The table below lists the mean nearest-neighbour distance and minimum direct gap of 11 crystals of space group Cm, calculated with r2SCAN+rVV10 in VASP 6.6.1. The mean atomic mass listed in the table is not a result of the calculations but follows directly from the chemical formula.

| crystal | mean nearest-neighbour distance (Å) | minimum direct gap (eV) | mean atomic mass (u) |
|---|---|---|---|
| AlGa5PN5 | 1.968 | 0.220 | 40 |
| In5Sb2P3 | 2.605 | 0.265 | 91 |
| BiSb3Te2Se4 | 2.898 | 0.486 | 115 |
| Y2InBN4 | 1.806 | 0.490 | 45 |
| TiSn2Se2S4 | 2.525 | 0.843 | 63 |
| GeSn2Se3S3 | 2.548 | 0.881 | 71 |
| YSc4InN6 | 2.228 | 0.948 | 39 |
| Ge7SnSe8 | 2.566 | 1.009 | 79 |
| Zn4Te3S | 2.486 | 1.104 | 85 |
| Tl3AsSeS2 | 2.603 | 1.151 | 119 |
| Ta2O5 | 1.938 | 3.646 | 63 |

As a rule, the crystals whose mean nearest-neighbour distance is larger are also those whose mean atomic mass is higher. The tendency is not without exceptions. One departure from the trend concerns GeSn2Se3S3 and Zn4Te3S. With a mean nearest-neighbour distance of 2.548 Å, GeSn2Se3S3 lies above Zn4Te3S at 2.486 Å, but its mean atomic mass, 71 u, is lower than that of Zn4Te3S, 85 u. The comparison of YSc4InN6 with Y2InBN4 gives a further counterexample. Here YSc4InN6 has the larger mean nearest-neighbour distance (2.228 Å versus 1.806 Å), and its mean atomic mass, at 39 u, is nevertheless lower than the value of 45 u for Y2InBN4.

It should be borne in mind that these calculations do not show whether every crystal listed can be made. Some are known only as hypothetical structures.